Overview of maximum gap near the Fermi level and maximum atomic spin moment in point defects in crystals that contain sulfur

The table below lists the maximum gap near the Fermi level and maximum atomic spin moment of 7 point defects in crystals that contain sulfur, all calculated with PBEsol in SIESTA. For the structures, we used geometries relaxed with r2SCAN.

| crystal | crystal structure | defect | max. gap near the Fermi level (eV) | max. spin moment of an atom (μB) |
|---|---|---|---|---|
| BaS | rock salt | S vacancy, cell of 31 atoms | 1.996 | 0.0 |
| MgSnP2S6 | – | Si-doped, sheet, cell of 30 atoms | 1.712 | 0.1 |
| SiS2 | I-42d | Mn-doped, cell of 24 atoms | 0.883 | 2.8 |
| CaSO4 | Cmcm | Y-doped, cell of 48 atoms | 5.948 | 0.6 |
| CdS | wurtzite | Cd interstitial, cell of 37 atoms | 0.596 | 0.0 |
| ZnS | P6_3mc | As-doped, cell of 32 atoms | 1.224 | 0.6 |
| Ga2TeS2 | I4_1md | 12.5% As | 1.452 | 0.8 |

In this set, the Cd interstitial in CdS has the smallest maximum gap near the Fermi level, at 0.596 eV, and Y-doped CaSO4 the largest maximum gap near the Fermi level, at 5.948 eV. The table shows no clear relationship between the maximum gap near the Fermi level and the maximum atomic spin moment.